**Fermi velocities for a set of crystals of space group R-3m**

Given below are Fermi velocities of 16 crystals of space group R-3m, as calculated with LDA (VWN) using FLEUR. The crystal structures had been relaxed with a different method, PBEsol, before these calculations. The mean atomic mass is given by the chemical formula alone and was not calculated.

```
crystal,mean Fermi velocity (×10⁵ m/s),mean atomic mass (u)
PbBi,13.3,208
InBi,12.0,162
GaInTe2,9.3,110
NbAg,5.6,100
MgCdTe2,4.1,98
MgHgSe2,3.6,96
Cd2SeS,3.7,84
CoRu,4.1,80
CoPtO2,6.0,72
ErNbC2,0.7,71
Sr2N,4.6,63
FeNi,3.2,57
ZrNbC2,6.8,52
CdCoO2,1.0,51
CdNiO2,2.3,51
Ti2C,3.0,36
```

Where the mean atomic mass is higher, the Fermi velocity is usually higher as well. Against this trend, the Fermi velocity of MgHgSe2 (3.6 ×10⁵ m/s) is lower than that of ZrNbC2 (6.8 ×10⁵ m/s), even though the mean atomic mass of MgHgSe2 (96 u) is higher than that of ZrNbC2 (52 u). A further exception is found for MgCdTe2 and CoPtO2: MgCdTe2 has the higher mean atomic mass (98 u against 72 u), yet its Fermi velocity is lower than that of CoPtO2 (4.1 ×10⁵ m/s against 6.0 ×10⁵ m/s). Of all entries, PbBi has the highest Fermi velocity (13.3 ×10⁵ m/s) and ErNbC2 the lowest (0.7 ×10⁵ m/s). The mean atomic mass of ZrNbC2 (52 u) is close to that of CdCoO2 (51 u). Their Fermi velocity, however, is 6.8 ×10⁵ m/s and 1.0 ×10⁵ m/s respectively. The 4 crystals that contain cadmium have a mean Fermi velocity of 2.8 ×10⁵ m/s, the others a mean of 6.0 ×10⁵ m/s.